# Crystals of space group Pmn2_1, with maximum zone-centre phonon frequencies without LO shift

This table holds calculated maximum zone-centre phonon frequencies without LO shift for 15 crystals of space group Pmn2_1. The method is MACE-MPA-0+D3(BJ), and the program is MACE 0.3.16. The column with the mean atomic mass needs no calculation. The formula fixes it.

```
crystal     mean atomic mass (u)  max. phonon at Γ, no LO shift (cm⁻¹)
ScBN2                      20.95                                  1036
ScTiO3                     28.16                                   641
VAsO5                      29.41                                  1042
ScGaO3                     32.54                                   745
LiGaS2                     35.20                                   462
ZrGeO4                     37.98                                   751
InBN2                      38.41                                   826
AlGaS3                     38.58                                   545
ScInO3                     41.55                                   628
AlGaSe3                    66.72                                   400
Sb2AsBr2Cl                 85.62                                   200
GaInSe2                    85.62                                   262
CdHgS2                     94.28                                   274
Bi2IClO2                  102.05                                   482
HgCdTe2                   142.05                                   145
```

The maximum zone-centre phonon frequency without LO shift ranges from 145 cm⁻¹ for HgCdTe2 up to 1042 cm⁻¹ for VAsO5. Crystals with a higher maximum zone-centre phonon frequency without LO shift mostly have a lower mean atomic mass. InBN2 and ScTiO3 go against this. InBN2 has the higher maximum zone-centre phonon frequency without LO shift, 826 cm⁻¹ to 641 cm⁻¹, while its mean atomic mass of 38.41 u is higher than the 28.16 u of ScTiO3. Compare ScInO3 with LiGaS2 as well. The maximum zone-centre phonon frequency without LO shift is higher for ScInO3 (628 cm⁻¹) than for LiGaS2 (462 cm⁻¹), and still the mean atomic mass of ScInO3 is higher: 41.55 u against 35.20 u. If we group by whether the crystals contain scandium, the 4 that do average 762 cm⁻¹ in maximum zone-centre phonon frequency without LO shift, and the others 490 cm⁻¹.